Using VASP 6.6.1 at the PW91 level, I obtained the mean nearest-neighbour distance, formation energy and minimum direct gap for 12 crystals that contain niobium, as tabulated below.

```json
[
  {"crystal": "LiNbF6 (R-3)", "mean nearest-neighbour distance (Å)": 1.934, "formation energy (eV/atom)": -3.210, "minimum direct gap (eV)": 5.30},
  {"crystal": "Sr2ScNbO6 (P4/mmm)", "mean nearest-neighbour distance (Å)": 2.159, "formation energy (eV/atom)": -3.119, "minimum direct gap (eV)": 0.84},
  {"crystal": "Ba2ScNbO6 (P4/mmm)", "mean nearest-neighbour distance (Å)": 2.199, "formation energy (eV/atom)": -3.108, "minimum direct gap (eV)": 0.59},
  {"crystal": "Ca2ScNbO6 (P4/mmm)", "mean nearest-neighbour distance (Å)": 2.129, "formation energy (eV/atom)": -3.033, "minimum direct gap (eV)": 1.37},
  {"crystal": "TaNbO5 (Pm)", "mean nearest-neighbour distance (Å)": 1.946, "formation energy (eV/atom)": -2.775, "minimum direct gap (eV)": 2.34},
  {"crystal": "NaLiTaNbO6 (R3)", "mean nearest-neighbour distance (Å)": 1.985, "formation energy (eV/atom)": -2.701, "minimum direct gap (eV)": 3.22},
  {"crystal": "Li2TaNbO6 (R3)", "mean nearest-neighbour distance (Å)": 1.949, "formation energy (eV/atom)": -2.690, "minimum direct gap (eV)": 3.40},
  {"crystal": "KLiTaNbO6 (R3)", "mean nearest-neighbour distance (Å)": 2.010, "formation energy (eV/atom)": -2.675, "minimum direct gap (eV)": 2.69},
  {"crystal": "Mg2ScNbO6 (P4/mmm)", "mean nearest-neighbour distance (Å)": 2.095, "formation energy (eV/atom)": -2.460, "minimum direct gap (eV)": 1.60},
  {"crystal": "LiTaNbHO6 (R3)", "mean nearest-neighbour distance (Å)": 1.769, "formation energy (eV/atom)": -2.329, "minimum direct gap (eV)": 3.22},
  {"crystal": "Li2TaNbS6 (R3)", "mean nearest-neighbour distance (Å)": 2.376, "formation energy (eV/atom)": -0.965, "minimum direct gap (eV)": 0.96},
  {"crystal": "Li2TaNbSe6 (R3)", "mean nearest-neighbour distance (Å)": 2.517, "formation energy (eV/atom)": -0.775, "minimum direct gap (eV)": 0.47}
]
```

The minimum direct gap ranges from 0.47 eV for Li2TaNbSe6 to 5.30 eV for LiNbF6. Across the table, the minimum direct gap and the mean nearest-neighbour distance broadly move in opposite directions. Compare NaLiTaNbO6 and TaNbO5. The minimum direct gap of NaLiTaNbO6 is larger (3.22 eV against 2.34 eV), but its mean nearest-neighbour distance is larger (1.985 Å against 1.946 Å), contrary to the tendency. Among the crystals, 4 contain scandium. Their mean minimum direct gap is 1.10 eV, compared with 2.70 eV for the others.